Computed maximum atomic spin moment and maximum gap near the Fermi level of point defects in crystals that contain oxygen

Listed below are the maximum atomic spin moment and maximum gap near the Fermi level of 15 point defects in crystals that contain oxygen. The values were calculated with the unnamed code at the PBEsol level.

```
crystal     crystal structure                                                               defect  max. spin moment of an atom (μB)  max. gap near the Fermi level (eV)
YAlGaInO6                  R3                                           Mg-doped, cell of 40 atoms                               0.1                                 3.1
BaO2                   I4/mmm                              far pair of B dopants, cell of 24 atoms                               0.1                                 1.9
In2Si2O7                Fd-3m                                           Cd-doped, cell of 44 atoms                               0.1                                 2.0
LiTaO3                    R3c                                           Pb-doped, cell of 40 atoms                               0.1                                 2.7
GaInCu2O4               P-3m1                                         Ga vacancy, cell of 31 atoms                               0.2                                 0.3
Sc2Si2O7                 C2/m                                  Sc-on-Si antisite, cell of 33 atoms                               0.3                                 4.5
Mg2Zn5O7                  R3m                                           Ag-doped, cell of 42 atoms                               0.3                                 0.8
BaZrO3       cubic perovskite                                                              8.33% P                               0.4                                 2.0
Al2Cd3SnO8                 Cm                           Al vacancy (site 2 of 2), cell of 27 atoms                               0.4                                 0.8
Li3AsO4                Pmn2_1                                            N-doped, cell of 32 atoms                               0.5                                 2.8
MgPbO3                    R3c                                           Cu-doped, cell of 40 atoms                               0.7                                 0.6
TiO2                 P4_2/mnm  Ti vacancy, −1% biaxial strain in the (001) plane, cell of 47 atoms                               0.7                                 1.7
Ti3VO8                     Cm                            O vacancy (site 7 of 8), cell of 35 atoms                               1.1                                 2.0
Ni2SiO4                spinel                                           Nb-doped, cell of 28 atoms                               1.5                                 0.7
CaSO4                  Pmn2_1                                          S vacancy, cell of 23 atoms                               1.6                                 3.1
```

No clear relation between maximum atomic spin moment and maximum gap near the Fermi level is apparent in this set.